Computed effective hole mass, minimum direct gap and effective electron mass, crystals that contain oxygen

Calculations with r2SCAN+rVV10 in VASP gave the effective hole mass, minimum direct gap and effective electron mass shown below for 7 crystals that contain oxygen. The crystal structures were relaxed beforehand with a different method, rev-vdW-DF2. Mean atomic mass is derived from the formula, not from the calculations.

```
crystal,hole mass (mₑ),mean atomic mass (u),minimum direct gap (eV),electron mass (mₑ)
In2Ge2O5 (P-3m1),1.190,50.54,0.627,0.21
ZnSnO2 (Cmc2_1),0.655,54.02,1.677,0.24
GePbO2 (P4/nmm),1.362,77.96,1.867,0.37
WMo2O6 (P3m1),0.523,52.41,1.434,0.64
WMo3O8 (P-6m2),0.581,49.97,1.465,0.64
WMo3O12 (Pm),1.708,41.48,2.605,0.88
CdSn3O4 (P4mm),0.847,66.57,1.390,0.93
```

In this table, the minimum direct gap and the effective electron mass show no clear relation. The effective electron mass ranges from 0.21 mₑ for In2Ge2O5 to 0.93 mₑ for CdSn3O4. Mean effective electron mass: 0.72 mₑ for the 3 crystals that contain molybdenum, 0.44 mₑ for the rest.